### Computed maximum gap near the Fermi level and maximum atomic spin moment for a set of point defects in crystals that contain oxygen

For 11 point defects in crystals that contain oxygen, the table reports maximum gap near the Fermi level and maximum atomic spin moment as obtained from calculations with LDA. These calculations were carried out in SIESTA. The geometries used here come from an earlier relaxation with PBEsol.

```
crystal	crystal structure	defect	max. gap near the Fermi level (eV)	max. spin moment of an atom (μB)
ZrHfO4	P-42_1m	Hf vacancy, cell of 23 atoms	3.1	0.87
BaZrO3	cubic perovskite	8.33% P	1.9	0.53
InGaZnO4	R3m	In vacancy, cell of 27 atoms	1.5	0.51
ZnIn4CdO8	F-43m	In vacancy, cell of 27 atoms	0.9	0.49
ZnAl2O4	spinel	Zn vacancy, cell of 27 atoms	4.0	0.42
BaSnO3	cubic perovskite	Sn vacancy, cell of 34 atoms	1.8	0.39
Ba3Zr2O7	I4/mmm	Ba vacancy (9-fold site), cell of 23 atoms	3.1	0.31
Mg3Zn2O5	R-3m	Mg vacancy (site 2 of 2), cell of 39 atoms	2.9	0.25
GeO2	P3_221	11.1% Al	3.0	0.23
GaInO3	R32	25% Zn	1.7	0.16
Ba4Nb2O9	P6_3/m	Hf-doped, cell of 30 atoms	3.6	0.13
```

The maximum atomic spin moment ranges from 0.13 μB for Hf-doped Ba4Nb2O9 to 0.87 μB for the Hf vacancy in ZrHfO4. The table shows no clear relation between the maximum atomic spin moment and the maximum gap near the Fermi level.